A table of density of states near the Fermi level and mean nearest-neighbour distance for films that contain platinum

Below you will find 10 films that contain platinum, together with their density of states near the Fermi level and mean nearest-neighbour distance. These numbers were calculated using CP2K 2026.2 and PBE.

\begin{tabular}{lrrrr}
\hline
crystal & crystal structure & film & DOS within 0.2 eV of the Fermi level (states/eV per atom) & mean nearest-neighbour distance (Å) \\
\hline
Pd2Pt3(100) & – & 8 Å, Pd at the surface & 1.71 & 2.713 \\
NiPtW(010) & Imm2 & 5.6 Å & 1.46 & 2.600 \\
CoPtSi4(101) & P4/mmm & 6.4 Å & 0.22 & 2.328 \\
PtGe2(010) & Pnnm & 15.5 Å & 0.45 & 2.523 \\
NiPtSi2(100) & Pmn2\_1 & 5.2 Å & 0.48 & 2.316 \\
LaPtGe(110) & I4\_1md & 4.6 Å & 0.58 & 2.609 \\
Hf2Ti2PtSi6Ge(100) & – & 9 Å, Pt at the surface & 0.56 & 2.553 \\
PtIr3(010) & Pmmn & 7.7 Å & 1.42 & 2.676 \\
PtPb(10-10) & NiAs type & 15.2 Å & 0.62 & 2.825 \\
Sc2ZnPt(110) & Heusler & 6.9 Å & 0.91 & 2.786 \\
\hline
\end{tabular}

Of the crystals in the table, PtPb(10-10) has the largest mean nearest-neighbour distance, at 2.825 Å, and NiPtSi2(100) has the smallest, at 2.316 Å. There is a tendency here: the higher the density of states near the Fermi level, the larger the mean nearest-neighbour distance. It does not hold for every pair. Compare NiPtW(010) with PtPb(10-10). Although NiPtW(010) has the higher density of states near the Fermi level of the two (1.46 states/eV per atom and 0.62 states/eV per atom), its mean nearest-neighbour distance of 2.600 Å is smaller than the 2.825 Å of PtPb(10-10).